Computed volume per atom, formation energy and density for a set of crystals that contain selenium

We calculated the volume per atom, formation energy and density of 16 crystals that contain selenium with PBEsol in the unnamed code. The results are collected in the table below. Only the mean atomic mass does not come from the calculations. It is computed from the formula.

```
crystal	structure	volume per atom (Å³)	formation energy (eV/atom)	mean atomic mass (u)	density (g/cm³)
GeSe	CsCl type	19.61	0.083	76	6.419
ZnHg3Te2Se2	Cm	29.81	-0.241	135	7.521
Ge2BiSbSe5	Cm	25.98	-0.241	97	6.184
PdPtTeSeS2	P1	21.66	-0.293	95	7.311
PbSe2	I4/mcm	26.17	-0.322	122	7.724
ZnCuAgSnSe4	I-4	24.10	-0.331	84	5.783
ZnCd4Te4Se	R3m	31.64	-0.406	110	5.797
Pb2TeSe	Pmc2_1	31.28	-0.423	155	8.242
Pb6Te3SeS2	Pmmm	30.07	-0.425	147	8.142
Zn4CdTe4Se	Imm2	27.88	-0.439	96	5.737
InCuSeS	Pmm2	22.36	-0.455	72	5.373
AlWSe2S2	Cmmm	20.10	-0.481	72	5.960
Al4SeC2S	I-4	15.78	-0.492	30	3.195
AlInSe2	Pmmm	22.94	-0.495	75	5.425
Sc2Ag2TeSe3	Fmm2	27.93	-0.835	84	4.980
HfTa3Se3O5	Pmm2	15.67	-1.936	87	9.167
```

Crystals with a higher mean atomic mass mostly have a larger volume per atom as well. This is a tendency, not a strict rule. HfTa3Se3O5 and InCuSeS do not follow this tendency. HfTa3Se3O5 has the higher mean atomic mass (87 u against 72 u), but its volume per atom is smaller (15.67 Å³ against 22.36 Å³). The volume per atom is largest for ZnCd4Te4Se, at 31.64 Å³, and smallest for HfTa3Se3O5, at 15.67 Å³. Split the table in two groups. The 7 crystals that contain tellurium have a mean volume per atom of 28.61 Å³, and all others have a mean of 21.41 Å³.